Here are 8 crystals of two elements with their volume per atom, density and band gap. The values were calculated with LDA+U, using SIESTA 5.4.2. The mean atomic mass is fixed by the formula, so it is not something the calculations produced.

\begin{tabular}{lrrrrr}
\hline
crystal & structure & volume per atom (Å³) & density (g/cm³) & mean atomic mass (u) & band gap (eV) \\
\hline
SiO2 & Pbcn & 7.5 & 4.408 & 20 & 6.0 \\
MgO & rock salt & 9.2 & 3.650 & 20 & 4.8 \\
MgF2 & rutile & 10.6 & 3.239 & 21 & 6.8 \\
TiO2 & Pbcn & 10.2 & 4.343 & 27 & 2.8 \\
TiO2 & P4\_2/mnm & 10.3 & 4.273 & 27 & 2.1 \\
ZnF2 & rutile & 11.1 & 5.148 & 34 & 3.9 \\
ZnO & rock salt & 9.3 & 7.253 & 41 & 1.3 \\
SnO2 & Pbcn & 11.9 & 7.038 & 50 & 1.0 \\
\hline
\end{tabular}

The volume per atom ranges from 7.5 Å³ for SiO2 up to 11.9 Å³ for SnO2. The mean atomic mass and the volume per atom mostly move together in this table, with a higher mean atomic mass usually meaning a larger volume per atom. An example that does not fit is ZnO, whose mean atomic mass of 41 u is higher than the 21 u of MgF2, while its volume per atom, at 9.3 Å³, is smaller than the 10.6 Å³ of MgF2.